## Results for Poisson's ratio, estimated Vickers hardness and mean nearest-neighbour distance of elemental crystals

For 8 elemental crystals, the Poisson's ratio, estimated Vickers hardness and mean nearest-neighbour distance were calculated with PET-OMat-S using UPET, and the values are given below.

```
crystal  structure  Poisson's ratio  estimated Vickers hardness (GPa)  mean nearest-neighbour distance (Å)
C             Ia-3           0.0329                                80                                1.466
C         P4_32_12           0.0528                                77                                1.570
Si             R-3           0.2114                                 8                                2.369
Si            C2/m           0.2319                                 8                                2.351
Si            Cmcm           0.2484                                 7                                2.353
Ge            Cmcm           0.2086                                 5                                2.483
Ge            Ia-3           0.2408                                 5                                2.485
Sn        P6_3/mmc           0.2765                                 3                                2.879
```

The estimated Vickers hardness ranges from 3 GPa for Sn to 80 GPa for C (Ia-3). A tendency is seen for the mean nearest-neighbour distance to fall as the estimated Vickers hardness rises: a higher estimated Vickers hardness mostly goes with a smaller mean nearest-neighbour distance. An exception is found in Si (R-3) and Si (Cmcm): the estimated Vickers hardness of Si (R-3) is higher (8 GPa against 7 GPa), yet its mean nearest-neighbour distance is larger (2.369 Å against 2.353 Å).